For 9 nickel-doped crystals, substitution energy and change in volume per atom were calculated with PET-OMat-S using UPET 0.3.1. The results are given below.

\begin{tabular}{lrrrr}
\hline
crystal & crystal structure & defect & substitution energy (eV) & change in volume (\%) \\
\hline
Be2B & antifluorite & Ni-doped, cell of 48 atoms & -0.41 & 0.627 \\
Fe & bcc & Ni-doped, cell of 32 atoms & 0.10 & 0.422 \\
AlCo2Si2 & P-3m1 & Ni-doped, cell of 45 atoms & 0.03 & 0.188 \\
CuPd & CsCl type & Ni-doped, cell of 32 atoms & 0.42 & -0.206 \\
PaIr3 & P4/mmm & Ni-doped, +2.4\% biaxial strain in the (001) plane, cell of 32 atoms & 0.62 & -0.388 \\
Cu & fcc & Ni-doped, cell of 27 atoms & -0.01 & -0.398 \\
CuInS2 & I-42d & Ni-doped, cell of 32 atoms & 0.60 & -0.443 \\
Au & hcp & Ni-doped, cell of 36 atoms & 0.29 & -1.034 \\
RuB2 & Pmmn & Ni-doped, cell of 24 atoms & 1.27 & -1.131 \\
\hline
\end{tabular}

Of all entries, Ni-doped RuB2 has the highest substitution energy, 1.27 eV, and Ni-doped Be2B the lowest, -0.41 eV. Crystals with a higher substitution energy mostly have a smaller change in volume per atom. Ni-doped PaIr3 and Ni-doped Au deviate from this tendency. Ni-doped PaIr3 has the higher substitution energy of the two (0.62 eV against 0.29 eV), yet its change in volume per atom is larger than that of Ni-doped Au (-0.388 % against -1.034 %).

The defects carry no charge, and the pure elements serve as the reservoirs for exchanged atoms.